**Change in volume per atom, distance to the site's neighbours and maximum gap near the Fermi level of point defects in crystals that contain tellurium**

The table holds 12 point defects in crystals that contain tellurium with their change in volume per atom, distance to the site's neighbours and maximum gap near the Fermi level, all calculated with PBE using the unnamed code.

| crystal | crystal structure | defect | change in volume (%) | mean distance to neighbours (Å) | max. gap near the Fermi level (eV) |
|---|---|---|---|---|---|
| TeSe | C2 | P-doped, cell of 36 atoms | −2.15 | 2.31 | 0.25 |
| BeCdTeSe | P3m1 | I-doped, cell of 36 atoms | 2.12 | 2.48 | 1.15 |
| Ga2TeS2 | I4_1md | Ge-doped, cell of 30 atoms | 0.62 | 2.54 | 0.76 |
| ZnCd3Te2Se2 | P3m1 | Cu-doped, cell of 32 atoms | −1.04 | 2.56 | 0.27 |
| Cd2TeSe | R3m | As-doped, cell of 28 atoms | −0.40 | 2.61 | 0.28 |
| ZnTe | zinc blende | Al-doped, cell of 32 atoms | 1.43 | 2.70 | 1.01 |
| MgZnCd4Te6 | Cm | Al-doped, cell of 36 atoms | −0.11 | 2.71 | 0.82 |
| Mg2ZnCd4HgTe8 | Imm2 | 12.5% Sb | −0.29 | 2.77 | 0.34 |
| Pb4TeSeS2 | P2/m | Al-doped, cell of 32 atoms | −0.09 | 2.84 | 0.70 |
| CdSnPb4Te6 | P-3m1 | Sb-doped, cell of 36 atoms | 0.52 | 3.16 | 0.51 |
| SnPbTeS | R3m | 7.69% Cl | −0.31 | 3.27 | 0.26 |
| TlBiTe2 | R-3m | Ca-doped, cell of 28 atoms | −0.98 | 3.30 | 0.65 |

On the whole the change in volume per atom goes up with the maximum gap near the Fermi level, with some exceptions. One exception is Al-doped MgZnCd4Te6: its maximum gap near the Fermi level is larger than that of Sb-doped CdSnPb4Te6 (0.82 eV against 0.51 eV), yet its change in volume per atom is smaller (−0.11 % against 0.52 %).